## Crystals of space group I-4m2 that contain oxygen: birefringence, mean nearest-neighbour distance and band gap

For each of 15 crystals of space group I-4m2 that contain oxygen, the table shows the birefringence, mean nearest-neighbour distance and band gap. These are calculated values (PBEsol, VASP 6.6.1).

<table>
<tr><th>crystal</th><th>birefringence, extraordinary less ordinary index</th><th>mean nearest-neighbour distance (Å)</th><th>band gap (eV)</th></tr>
<tr><td>HfSiO4</td><td>0.04</td><td>1.829</td><td>4.053</td></tr>
<tr><td>Hf2SiSnO8</td><td>0.13</td><td>1.839</td><td>3.469</td></tr>
<tr><td>ZrSnO4</td><td>0.01</td><td>2.058</td><td>3.244</td></tr>
<tr><td>Y2VPO8</td><td>0.18</td><td>1.741</td><td>3.034</td></tr>
<tr><td>HfGeO4</td><td>0.01</td><td>1.928</td><td>3.029</td></tr>
<tr><td>YV2BiO8</td><td>0.28</td><td>1.818</td><td>2.659</td></tr>
<tr><td>HfTiSi2O8</td><td>0.05</td><td>1.700</td><td>2.647</td></tr>
<tr><td>YTaO4</td><td>-0.11</td><td>2.011</td><td>2.529</td></tr>
<tr><td>LaNbGe2O8</td><td>0.13</td><td>1.844</td><td>2.521</td></tr>
<tr><td>LaNbSiGeO8</td><td>0.14</td><td>1.792</td><td>2.422</td></tr>
<tr><td>HfGe2SnO8</td><td>0.12</td><td>1.811</td><td>2.366</td></tr>
<tr><td>TaAlO4</td><td>0.00</td><td>1.935</td><td>2.283</td></tr>
<tr><td>HfTiO4</td><td>-0.14</td><td>1.978</td><td>2.252</td></tr>
<tr><td>ZrTiO4</td><td>-0.15</td><td>1.980</td><td>2.227</td></tr>
<tr><td>SiGeSn2O8</td><td>0.05</td><td>1.762</td><td>1.643</td></tr>
</table>

The birefringence mostly goes down as the mean nearest-neighbour distance goes up. YV2BiO8 and HfTiSi2O8 go against this. YV2BiO8 has the larger mean nearest-neighbour distance (1.818 Å against 1.700 Å), yet its birefringence is higher (0.28 against 0.05). Averaged over the 3 crystals that contain titanium, the birefringence is -0.08. For the others it is 0.08. The range of birefringence runs from -0.15 for ZrTiO4 up to 0.28 for YV2BiO8. Compare HfSiO4 and YV2BiO8. Their mean nearest-neighbour distance is nearly equal, 1.829 Å and 1.818 Å, while their birefringence clearly differs, 0.04 and 0.28.